The table lists the band gaps of 11 crystals of space group Cm that contain aluminium, calculated with PBE in Quantum ESPRESSO. Before these calculations, the structures had been relaxed using PBEsol. Unlike the other columns, the mean atomic mass is fixed by the formula and was not calculated. Measured band gaps are generally larger than those obtained with PBE.

| crystal | mean atomic mass (u) | band gap (eV) |
|---|---|---|
| Al2Ga5As6N | 62 | 0.00 |
| Al6Co2RhRu3 | 57 | 0.00 |
| AlGa2In3N6 | 50 | 0.53 |
| Ti2TaNbAl8 | 49 | 0.00 |
| AlGaAsN | 46 | 0.00 |
| Ti3TaAl8 | 45 | 0.00 |
| Al3In2P4N | 45 | 0.68 |
| Sc4AlIn3N8 | 41 | 1.04 |
| GaAlP2 | 40 | 1.61 |
| Y2Sc3AlN6 | 35 | 0.21 |
| Sc2AlInO6 | 33 | 3.00 |

Averaged over the 3 crystals that contain scandium, the band gap is 1.42 eV, compared with 0.35 eV for the others. Where the band gap is larger, the mean atomic mass is usually lower, although the relation is not strict. The tendency does not hold for AlGa2In3N6 and Ti3TaAl8. Although AlGa2In3N6 has a larger band gap (0.53 eV, against 0.00 eV for Ti3TaAl8), its mean atomic mass of 50 u is higher than the 45 u of Ti3TaAl8.